# Table of net spin moment per atom and density of states near the Fermi level for crystals that contain boron

Here we look at 14 crystals that contain boron. The table shows their net spin moment per atom and density of states near the Fermi level. We calculated these values with PBEsol, using CP2K.

<table>
<tr><th>crystal</th><th>net moment per atom (μB)</th><th>DOS within 0.2 eV of the Fermi level (states/eV per atom)</th></tr>
<tr><td>Mn3BN3 (P4/mmm)</td><td>1.28</td><td>0.556</td></tr>
<tr><td>Fe2B (I4/mcm)</td><td>1.23</td><td>0.714</td></tr>
<tr><td>Mn2GaB (Pmn2_1)</td><td>1.03</td><td>0.465</td></tr>
<tr><td>Mn2AlB (Pmn2_1)</td><td>0.95</td><td>0.585</td></tr>
<tr><td>Mn2GeB (Pmn2_1)</td><td>0.87</td><td>0.648</td></tr>
<tr><td>Mn2SiB (Pmn2_1)</td><td>0.86</td><td>0.521</td></tr>
<tr><td>FeNiB (Ima2)</td><td>0.78</td><td>0.745</td></tr>
<tr><td>AlFe2B2 (Cmmm)</td><td>0.53</td><td>0.365</td></tr>
<tr><td>AlGaFe4B4 (Cmmm)</td><td>0.52</td><td>0.378</td></tr>
<tr><td>Fe3CoB4 (Pm)</td><td>0.43</td><td>0.680</td></tr>
<tr><td>Fe3NiB4 (Pm)</td><td>0.30</td><td>0.564</td></tr>
<tr><td>CoPtB (Ima2)</td><td>0.28</td><td>0.839</td></tr>
<tr><td>Mn4AlGaB4 (Cmmm)</td><td>0.15</td><td>0.538</td></tr>
<tr><td>CeIr3B2 (P6/mmm)</td><td>0.00</td><td>0.832</td></tr>
</table>

Which crystal has the largest net spin moment per atom? The answer is Mn3BN3, with 1.28 μB. The smallest net spin moment per atom is found for CeIr3B2, with 0.00 μB. The net spin moment per atom and the density of states near the Fermi level do not follow each other in any clear way. Knowing one does not tell you the other in this table. Now split the table into two groups. 6 crystals contain manganese. Their mean net spin moment per atom is 0.86 μB. The remaining crystals have a mean net spin moment per atom of 0.51 μB.